Calculated elastic constant C12 and lattice parameter a: crystals with the Heusler structure

Calculations with PET-OMat-S in UPET gave elastic constant C12 and lattice parameter a for 13 crystals with the Heusler structure. The table collects the results.

```
crystal	C12 (GPa)	a (Å)
FeCoPt2	227.25	6.050
MnNi2Si	194.82	5.682
Ni2PdSn	160.06	6.094
AlNi2Ag	154.31	5.940
AuPd2Ge	136.93	6.384
LiNi2Ge	127.92	5.666
LiIn2Ir	89.24	6.544
MgZn2Cu	76.67	6.191
MgAlAg2	72.13	6.515
LiSnPb2	41.96	7.620
Li2AgBi	37.01	6.752
Li2InPb	23.79	6.953
KNa2Bi	11.47	7.980
```

The table shows a tendency. As the lattice parameter a grows, the elastic constant C12 mostly falls. One exception is FeCoPt2. Its lattice parameter a of 6.050 Å exceeds the 5.666 Å of LiNi2Ge. Its elastic constant C12, 227.25 GPa, is nevertheless higher than the 127.92 GPa of LiNi2Ge. Crystals that contain nickel number 4. Their lattice parameter a averages 5.846 Å. The rest average 6.777 Å.